Table of band gaps for crystals of space group P-4m2

Below are the band gaps of 7 crystals of space group P-4m2. These were computed, not measured. We used revPBE as run in GPAW 26.7.0. The geometries came from an earlier relaxation with PBEsol. The mean atomic mass was not a result of the calculations. It followed from the formula.

| crystal | band gap (eV) | mean atomic mass (u) |
|---|---|---|
| Ge2SnPb | 0.00 | 118 |
| GaInSb2 | 0.00 | 107 |
| MnZnTe2 | 1.21 | 94 |
| Fe2Co3Ni3 | 0.00 | 58 |
| ScTaO4 | 2.61 | 48 |
| ScGaN2 | 2.04 | 36 |
| ScAlN2 | 2.17 | 25 |

Mean atomic mass and band gap tended to move in opposite directions. A higher mean atomic mass usually came with a smaller band gap. The tendency failed for MnZnTe2 and Fe2Co3Ni3. MnZnTe2 had a higher mean atomic mass (94 u against 58 u). But its band gap of 1.21 eV was larger than the 0.00 eV of Fe2Co3Ni3.